### The defect formation energy, outward shift of the neighbours and maximum shift of a host atom of point defects in crystals that contain zirconium

What follows is a set of 11 point defects in crystals that contain zirconium, with the defect formation energy, outward shift of the neighbours and maximum shift of a host atom of each worked out by calculation with MACE-MPA-0 in MACE.

```
crystal,crystal structure,defect,defect formation energy (eV),mean outward shift of neighbours (Å),max. shift of a host atom (Å)
ZrSiC2,R3m,"Zr-on-Si antisite, cell of 28 atoms",-1.06,0.247,0.278
ZrTiCN,R3m,"Ti-on-Zr antisite, cell of 28 atoms",0.04,-0.060,0.064
ZrHfC2,P4/mmm,"Zr-on-Hf antisite, cell of 32 atoms",0.29,0.017,0.017
ZrSnS4,Imma,"Sn-on-S antisite (next to 2 Sn and 1 Zr), cell of 24 atoms",0.32,0.051,0.541
ZrSiO,P4/nmm,"Si vacancy, cell of 23 atoms",0.38,-0.214,0.214
Sr2ZrSnO6,I4/m,"Zr-on-Sr antisite, cell of 30 atoms",2.92,-0.200,0.402
ZrW2,cubic Laves,"W vacancy, cell of 23 atoms",3.34,0.009,0.038
ZrTiN2,R-3m,"Ti vacancy, cell of 31 atoms",3.47,0.089,0.101
ZrTi2GeO8,Cm,"O vacancy (site 3 of 8), cell of 35 atoms",4.92,-0.065,0.160
ZrHf3C2N2,Pmm2,"Hf vacancy (site 2 of 3), cell of 31 atoms",5.05,0.098,0.109
ZrHfCN,P3m1,"Hf vacancy, cell of 35 atoms",5.81,0.138,0.166
```

The Zr-on-Si antisite in ZrSiC2 has the largest outward shift of the neighbours in the table, 0.247 Å, and the Si vacancy in ZrSiO the smallest outward shift of the neighbours, −0.214 Å. Plotting the outward shift of the neighbours against the defect formation energy for these crystals would give a scatter with no clear trend. The 3 crystals that contain oxygen have a mean outward shift of the neighbours of −0.160 Å, against 0.074 Å for the rest. Each defect carries no charge, and its energy assumes that atoms are exchanged with the pure elements.